The calculations covered 9 crystals that contain aluminium. They were done in MACE 0.3.16 with MACE-MPA-0. The table records the formation energy and elastic constant C12 for each.

| crystal | structure | formation energy (eV/atom) | C12 (GPa) |
|---|---|---|---|
| Al6RhIr5 | P4/mmm | -0.98 | 196 |
| NbAl2Pt | I-4m2 | -0.59 | 181 |
| TiAlCuRh | F-43m | -0.64 | 156 |
| Al2CuRh | P4mm | -0.50 | 134 |
| AlInFe2Co4 | R-3m | -0.13 | 134 |
| Al3Ag | P4/mmm | -0.02 | 74 |
| AlB2N3 | I-4m2 | -1.03 | 55 |
| Al2Ga3InSb6 | P3m1 | -0.15 | 32 |
| AlAgSiS4 | I-4 | -0.71 | 24 |

In these crystals, the elastic constant C12 did not follow the formation energy in any clear way. The 3 crystals that contain rhodium had a mean elastic constant C12 of 162 GPa. The others averaged 83 GPa. The elastic constant C12 ranged from 24 GPa for AlAgSiS4 to 196 GPa for Al6RhIr5.